# Table of band gaps for crystals of space group Pnc2

For 7 crystals of space group Pnc2, the table shows the band gaps. These were obtained from HSE06@PBE calculations in GPAW. The structures used here come from an earlier relaxation with PBEsol. The mean atomic mass depends only on the formula, not on the calculations.

```
crystal    mean atomic mass (u)  band gap (eV)
HfSnO4                     60.2           4.79
Y4S3O3                     50.0           3.77
Y2TaNbO8                   48.3           5.01
TaAlO4                     45.3           5.62
GeSnO4                     42.6           3.10
TaNbAl2O8                  38.0           4.98
SnSiO4                     35.1           4.30
```

The data give no clear trend between the band gap and the mean atomic mass.